## Table of elastic constant C13, shear modulus and elastic constant C11 for crystals of space group I4/mmm

For 12 crystals of space group I4/mmm we computed the elastic constant C13, shear modulus and elastic constant C11 with SevenNet-l3i5 in SevenNet, and the results are collected in the table.

| crystal | C13 (GPa) | shear modulus (GPa) | C11 (GPa) |
|---|---|---|---|
| Cs2RbI3 | 2.57 | 3 | 11.49 |
| Cs2RbF3 | 11.44 | 11 | 35.33 |
| Cs2CdF4 | 19.55 | 14 | 56.64 |
| NaLi2F3 | 31.93 | 32 | 98.48 |
| CeGa2Ir2 | 101.79 | 27 | 166.52 |
| ThMn2Ge2 | 74.85 | 42 | 170.34 |
| ZrH2 | 122.63 | 18 | 194.23 |
| InNi3 | 138.79 | 48 | 202.62 |
| Y2ScBN4 | 112.06 | 77 | 204.16 |
| FeNi2 | 223.15 | 62 | 279.08 |
| Zr2HfN3 | 132.78 | 123 | 408.77 |
| HfTa2C3 | 123.94 | 163 | 495.27 |

Crystals with a higher elastic constant C11 tend to have a higher shear modulus as well, though this is not a strict rule. Compare ZrH2 with NaLi2F3. Although ZrH2 has a higher elastic constant C11 (194.23 GPa versus 98.48 GPa), its shear modulus is lower (18 GPa versus 32 GPa).